Below are 13 crystals of space group I4/mcm that contain indium with their lattice parameter c, density and mean nearest-neighbour distance. All values were calculated with PET-MAD-S 1.6 using UPET.

```
crystal   c (Å)  density (g/cm³)  mean nearest-neighbour distance (Å)
InTlS2     6.71              6.1                               2.7130
LiInTe2    7.16              5.3                               2.9823
GaInTe2    6.79              5.9                               2.8375
AlInTe2    6.73              5.2                               2.8226
InTlSe2    6.92              6.9                               2.8324
NaInTe2    7.26              5.2                               3.0046
InTlTe2    7.32              7.0                               3.0387
KInTe2     7.39              4.8                               3.0478
RbIn2Au4   8.33             10.9                               2.8660
RbInTe2    7.46              5.1                               3.0599
ZnIn2      5.27              7.5                               2.8611
In2Ag      5.65              8.3                               2.9249
InS        6.64              4.8                               2.7007
```

At 8.33 Å, the lattice parameter c of RbIn2Au4 is the largest lattice parameter c here. The smallest lattice parameter c is that of ZnIn2, at 5.27 Å. In most cases, the crystals with a larger lattice parameter c also show a larger mean nearest-neighbour distance.

InTlSe2 doesn't follow this tendency: its lattice parameter c is larger than that of In2Ag (6.92 Å against 5.65 Å), yet its mean nearest-neighbour distance is smaller (2.8324 Å against 2.9249 Å). The series LiInTe2 7.16 Å, NaInTe2 7.26 Å, KInTe2 7.39 Å, RbInTe2 7.46 Å swaps one element for the next one down its group, and each time the lattice parameter c goes up.